In this example, w2dynamics and PBEsol+DMFT were used to calculate the maximum instantaneous d-shell moment and maximum lasting d-shell moment for 14 crystals of two elements, and the results are collected in the table below. Before these calculations, the crystal structures had been relaxed with PBEsol. The calculations assume a paramagnet at 600 K. Keep in mind that the mean atomic mass needs no calculation of this kind, since the formula already fixes it.

```
crystal	structure	mean atomic mass (u)	max. instantaneous moment of a d shell (μB)	max. lasting moment of a d shell (μB)
Al3Fe5	Cmmm	45.02	2.44	2.1
Mn3Si	Fm-3m	48.22	2.70	2.2
MnNi3	Cu3Au type	57.75	3.54	3.3
Mn3Ge	Cu3Au type	59.36	2.61	1.9
NiCu	P-6m2	61.12	1.04	0.3
YNi2	cubic Laves	68.76	1.02	0.0
Zn6Mo	Fm-3m	69.75	1.71	0.4
HfFe2	cubic Laves	96.73	1.93	0.7
HfMo2	cubic Laves	123.46	1.76	0.0
MnIr	P4/mmm	123.58	2.63	1.8
NiAu	R-3m	127.83	1.02	0.4
CrPt3	Cu3Au type	159.31	3.63	3.3
CoPt3	Cu3Au type	161.04	1.94	1.7
CrPt5	Cmmm	171.23	3.48	3.2
```

Splitting the table into two groups helps. Those that contain platinum, 3 crystals in all, average 3.02 μB in maximum instantaneous d-shell moment, compared with 2.04 μB for the rest. One trend stands out: when the maximum lasting d-shell moment is larger, the maximum instantaneous d-shell moment is in most cases larger too. Looking closely, NiAu and HfMo2 do not fit the pattern. The maximum lasting d-shell moment is 0.4 μB for NiAu and 0.0 μB for HfMo2, while the maximum instantaneous d-shell moment is 1.02 μB for NiAu and 1.76 μB for HfMo2, so the maximum instantaneous d-shell moment of NiAu is smaller.